Calculations with PET-OMat-S in UPET 0.3.1 supplied the maximum zone-centre phonon frequency without LO shift, formation energy and bulk modulus for the 9 crystals of three elements listed here.

```
crystal   structure  max. phonon at Γ, no LO shift (cm⁻¹)  formation energy (eV/atom)  bulk modulus (GPa)
NbRuN2         P2/m                                   538                     -0.1831               257.6
ScHfIr4       F-43m                                   255                     -0.7104               231.0
Sc4InN5        R-3m                                   630                     -1.5081               186.5
TiTaSi        P-62m                                   473                     -0.6311               172.7
InCoCu2        P4mm                                   216                      0.1590               121.4
FeNiPd2        P2/m                                   280                     -0.0061               121.1
LaAl3Ni        I4mm                                   306                     -0.5622                82.0
CdSnS2         Pmmm                                   232                     -0.4541                61.0
GaIn5Sb6         Pm                                   185                     -0.1098                39.7
```

- The bulk modulus ranges from 39.7 GPa for GaIn5Sb6 to 257.6 GPa for NbRuN2.
- Crystals with a higher bulk modulus tend, on the whole, to have a higher maximum zone-centre phonon frequency without LO shift as well.
- The tendency does not hold everywhere. For ScHfIr4, the bulk modulus is 231.0 GPa, above the 172.7 GPa of TiTaSi, but the maximum zone-centre phonon frequency without LO shift of ScHfIr4, 255 cm⁻¹, is lower than that of TiTaSi, 473 cm⁻¹.